# Band gap, density and volume per atom in a set of crystals that contain bromine

The table covers 19 crystals that contain bromine. Its columns give the band gap, density and volume per atom, computed with MS2 in GPAW 26.7.0. Mean atomic mass comes from the chemical formula alone. No calculation was needed for it.

```
crystal     structure  band gap (eV)  density (g/cm³)  volume per atom (Å³)  mean atomic mass (u)
CsCuBr3      P6_3/mmc          0.000            4.679                  31.0                 87.23
CuBr      zinc blende          0.659            5.255                  22.7                 71.72
CuBr         wurtzite          0.697            5.262                  22.6                 71.72
Ag3BrCl2        P-6m2          0.988            5.856                  22.4                 79.07
AgBr        rock salt          1.018            6.515                  23.9                 93.89
In2BrCl          R-3m          1.208            4.259                  33.6                 86.25
AgBr      zinc blende          1.353            5.135                  30.4                 93.89
CaMgAsBr         Pmm2          1.462            2.784                  32.7                 54.80
Tl2BrCl          R-3m          2.274            6.309                  34.5                131.03
Cs2IBr         P4/mmm          4.658            4.329                  45.3                118.16
Na3BrCl2        P-6m2          4.671            2.578                  23.6                 36.63
Cs4IBr3         Im-3m          4.895            4.333                  43.0                112.28
RbBr        rock salt          4.958            3.295                  41.7                 82.69
Na3LiBr4        P-43m          4.967            2.561                  32.1                 49.44
K3BrCl2         P-6m2          5.047            2.267                  32.7                 44.68
KBr         rock salt          5.137            2.751                  35.9                 59.50
CsBr        CsCl type          5.211            4.354                  40.6                106.41
Li3BrCl2        P-6m2          5.452            2.627                  18.1                 28.60
LiBr         wurtzite          5.746            2.901                  24.9                 43.42
```

Of all the crystals here, AgBr (rock salt) has the highest density: 6.515 g/cm³. At the other end sits K3BrCl2, with 2.267 g/cm³. Compare the density with the mean atomic mass. In most cases the crystal whose density is higher also has the higher mean atomic mass. Ag3BrCl2 is an exception. Its density is higher than that of Cs2IBr (5.856 g/cm³ against 4.329 g/cm³). Yet its mean atomic mass is lower: 79.07 u against 118.16 u. Cs2IBr has the heavier atoms, yet it is the less dense of the two. The reason is space. Its volume per atom is 45.3 Å³, against 22.4 Å³ for Ag3BrCl2. Density is mean atomic mass over volume per atom, so this settles it. Likewise, compare CuBr (wurtzite) with Cs4IBr3. With 5.262 g/cm³, CuBr (wurtzite) has the higher density, while Cs4IBr3 has 4.333 g/cm³. Still, the mean atomic mass of CuBr (wurtzite) is lower: 71.72 u, whereas Cs4IBr3 has 112.28 u. Why is Cs4IBr3 less dense than CuBr (wurtzite), despite heavier atoms? Each atom takes up 43.0 Å³, against 22.6 Å³. The extra room outweighs the extra mass. Density is mass per atom divided by volume per atom. The mean density is 5.835 g/cm³ for the 3 crystals that contain silver, and 3.784 g/cm³ for the rest.